## The Poisson's ratio, Young's modulus and minimum optical phonon frequency of crystals of space group Cm

For 10 crystals of space group Cm I calculated the Poisson's ratio, Young's modulus and minimum optical phonon frequency with PET-MAD-S 1.6, using UPET 0.3.1, and the following table sets out the results.

| crystal | Poisson's ratio | Young's modulus (GPa) | min. optical phonon at Γ (cm⁻¹) |
|---|---|---|---|
| Al3GaB2P6 | 0.2184 | 165 | 106.89 |
| Hf2Ti2SeS7 | 0.2403 | 74 | 63.00 |
| CaMg2CdS4 | 0.3809 | 38 | 57.98 |
| Ga2SnPbAs2P2 | 0.2993 | 73 | 17.57 |
| Sc3GaP4 | 0.4026 | 42 | 53.04 |
| Zn4TeS3 | 0.3004 | 79 | 56.02 |
| TaNb5P6 | 0.2565 | 247 | 112.13 |
| HfNb2MoN4 | 0.2096 | 413 | 137.92 |
| ZnCd5TeSe5 | 0.3412 | 45 | 31.92 |
| BaMgBr2F2 | 0.3092 | 43 | 45.25 |

If I compare two crystals from the table, the one with the higher Poisson's ratio more often than not has the lower Young's modulus. I would point to Sc3GaP4 and CaMg2CdS4 as a case that goes against this. Although Sc3GaP4 has the higher Poisson's ratio (0.4026, compared with 0.3809), its Young's modulus (42 GPa) is higher than that of CaMg2CdS4 (38 GPa). If we sort the table by Young's modulus, CaMg2CdS4 comes at one end with 38 GPa and HfNb2MoN4 at the other with 413 GPa.